For 14 crystals that contain tin, the volume per atom, effective electron mass and minimum direct gap were calculated with r2SCAN+D3(BJ). The calculations were done in VASP. The table shows the results.

```
crystal     structure  volume per atom (Å³)  electron mass (mₑ)  minimum direct gap (eV)
SrSnBr4        P4/nmm                  31.4                 0.6                    3.180
Cs2SnCl6        Fm-3m                  30.5                 0.6                    3.131
SnBr4          P2_1/c                  36.4                 0.7                    2.979
SrSnO3         I4/mcm                  13.2                 0.3                    2.593
SnO2           P6_3mc                  12.8                 0.3                    2.416
ZnSn3O4          Pmm2                  17.0                 0.5                    1.900
PtSnS4           P2/m                  20.8                 0.5                    1.610
Pt2Sn2SeS7         Cm                  21.7                 0.5                    1.610
ZnSn7O8          Pmm2                  17.2                 0.4                    1.582
PtSnS4           C2/m                  21.1                 0.4                    1.552
ZrSnSe3S         P3m1                  25.2                 0.4                    1.292
Pt2SnSe3S3       P3m1                  21.3                 0.5                    1.084
TiSnS4           P3m1                  21.3                 0.9                    0.834
GeSn3Se4S4      P-3m1                  23.7                 0.6                    0.797
```

- The largest volume per atom in the table belongs to SnBr4 (36.4 Å³). The smallest volume per atom belongs to SnO2 (12.8 Å³).
- In most cases, a larger effective electron mass goes with a larger volume per atom.
- Comparing ZnSn3O4 and ZrSnSe3S shows an exception. The effective electron mass is larger for ZnSn3O4 (0.5 mₑ) than for ZrSnSe3S (0.4 mₑ). The volume per atom, however, is smaller for ZnSn3O4 (17.0 Å³) than for ZrSnSe3S (25.2 Å³).
- Of the crystals in the table, 4 contain oxygen. Their mean volume per atom is 15.1 Å³. The mean volume per atom of all others is 25.3 Å³.